### Crystals of three elements, calculated mean nearest-neighbour distance, shear modulus and bulk modulus

Each row gives mean nearest-neighbour distance, shear modulus and bulk modulus for one of 14 crystals of three elements. The values come from SG4 calculations in VASP.

| crystal | structure | mean nearest-neighbour distance (Å) | shear modulus (GPa) | bulk modulus (GPa) |
|---|---|---|---|---|
| Ga2In5N7 | R3m | 2.06 | 56.8 | 144.46 |
| Ga3InSb4 | P-43m | 2.67 | 24.8 | 49.14 |
| Ga2In5As7 | R3m | 2.55 | 27.3 | 58.87 |
| MgBe7C4 | P-43m | 1.91 | 147.6 | 184.62 |
| SrGeO3 | cubic perovskite | 2.06 | 127.0 | 177.97 |
| Sc2GaAg | P4/mmm | 2.91 | 39.6 | 89.43 |
| AlInO2 | I4mm | 1.98 | 34.8 | 110.19 |
| MgGeN2 | I-42d | 1.92 | 77.6 | 158.28 |
| Al2CoRu | P4/mmm | 2.51 | 119.7 | 203.37 |
| BaGeO3 | cubic perovskite | 2.11 | 117.5 | 160.68 |
| Ca2MgO3 | P-3m1 | 2.28 | 79.7 | 123.84 |
| Sc2GaCu | P4/mmm | 2.84 | 47.1 | 91.71 |
| Hg3PbTe4 | P-43m | 2.87 | 4.4 | 36.28 |
| MgGa2O4 | spinel | 1.98 | 77.2 | 175.87 |

The mean nearest-neighbour distance ranges from 1.91 Å for MgBe7C4 to 2.91 Å for Sc2GaAg. Where the mean nearest-neighbour distance is larger, the bulk modulus is mostly lower. Al2CoRu and AlInO2 go against this tendency. Al2CoRu has the larger mean nearest-neighbour distance of the two (2.51 Å against 1.98 Å). Yet its bulk modulus is higher: 203.37 GPa against 110.19 GPa.